The table lists the minimum optical phonon frequency and mean nearest-neighbour distance of 11 crystals of four elements, calculated with PET-OMat-S in UPET 0.3.1.

| crystal | structure | min. optical phonon at Γ (cm⁻¹) | mean nearest-neighbour distance (Å) |
|---|---|---|---|
| CaAlAgAs2 | Pmmm | -121.38 | 2.728 |
| Ca2Ag2TeC | P-6m2 | -84.84 | 2.710 |
| Zn2GeSbP | P4mm | -95.33 | 2.683 |
| MnFeNiPd | Ama2 | 63.70 | 2.569 |
| TiAlPdAs | Pmn2_1 | 79.13 | 2.545 |
| ZrNbV2Si4 | Pmm2 | 61.96 | 2.536 |
| AlGaSbP | Pm | 51.54 | 2.464 |
| HfWMo2N2 | P4mm | 103.05 | 2.175 |
| CrRuCN | P-6m2 | -129.10 | 2.053 |
| Sc3In4BN8 | P3m1 | -311.01 | 2.032 |
| Li3AlNi3O8 | R-3m | -115.72 | 1.956 |

The highest minimum optical phonon frequency is found for HfWMo2N2, the lowest minimum optical phonon frequency for Sc3In4BN8. The data give no consistent trend linking mean nearest-neighbour distance to minimum optical phonon frequency. The phonon frequencies are tabulated with imaginary values shown as negative. A negative frequency therefore indicates that the structure is unstable in this form.